### Table of density, formation energy and density of states near the Fermi level, crystals of space group R3m that contain carbon

For 6 crystals of space group R3m that contain carbon, density, formation energy and density of states near the Fermi level were computed. The method was PBEsol, and the program was VASP. The table shows the results.

| crystal | density (g/cm³) | formation energy (eV/atom) | DOS within 0.2 eV of the Fermi level (states/eV per atom) |
|---|---|---|---|
| NbSi4Ge4C | 4.4 | 0.340 | 0.44 |
| CdSiTeC | 5.3 | 0.641 | 0.19 |
| Sb2CS | 5.9 | 0.671 | 0.29 |
| ZrCrCN | 6.8 | -0.780 | 0.58 |
| VMoC | 7.6 | -0.294 | 0.79 |
| Hf3VC2N2 | 12.0 | -1.325 | 0.33 |

Sorted by density, the crystals show a mostly falling formation energy. A crystal with a higher density usually has a lower formation energy. Sb2CS does not follow this. Its density is higher than that of NbSi4Ge4C, 5.9 g/cm³ against 4.4 g/cm³. Yet its formation energy is higher: 0.671 eV/atom against 0.340 eV/atom.